### Films with (110) faces, minimum direct gap and electron affinity from calculation

We report calculated minimum direct gap and electron affinity for 14 films with (110) faces. Calculations used HSE06 in VASP. Geometries were taken from a preceding PBE relaxation.

| crystal | crystal structure | film | minimum direct gap (eV) | electron affinity (eV) |
|---|---|---|---|---|
| InAgSe2(110) | I-42d | 8.8 Å | 1.9 | 4.37 |
| Na2ClF(110) | P4/mmm | 13.3 Å | 6.7 | 1.38 |
| CdTe(110) | zinc blende | 7.0 Å | 2.2 | 3.55 |
| AlSb(110) | zinc blende | 19.8 Å | 2.0 | 3.93 |
| SiC(110) | zinc blende | 15.5 Å, H-capped | 2.6 | 3.08 |
| InSb(110) | zinc blende | 9.4 Å | 1.3 | 3.66 |
| Mg3ZnO4(110) | P4/mmm | 10.7 Å | 4.4 | 2.05 |
| GaN(110) | zinc blende | 6.4 Å | 2.8 | 3.88 |
| AlN(110) | zinc blende | 7.8 Å | 3.9 | 2.84 |
| LiCdAs(110) | half-Heusler | 11.2 Å | 1.0 | 3.57 |
| HgSe(110) | zinc blende | 6.6 Å | 1.4 | 4.48 |
| MgTe(110) | zinc blende | 20.7 Å | 3.2 | 3.19 |
| GaP(110) | zinc blende | 9.7 Å | 2.4 | 4.09 |
| NaBr(110) | rock salt | 10.6 Å | 4.7 | 2.08 |

Among the listed crystals, electron affinity is largest for HgSe(110) (4.48 eV) and smallest for Na2ClF(110) (1.38 eV). A larger electron affinity is mostly accompanied by a smaller minimum direct gap. Compared with LiCdAs(110), GaP(110) has a larger electron affinity (4.09 eV against 3.57 eV), while its minimum direct gap is larger (2.4 eV against 1.0 eV). A further deviation occurs for GaN(110) and CdTe(110). With electron affinity values of 3.88 eV and 3.55 eV, GaN(110) has the larger electron affinity, yet its minimum direct gap (2.8 eV) is larger than that of CdTe(110) (2.2 eV).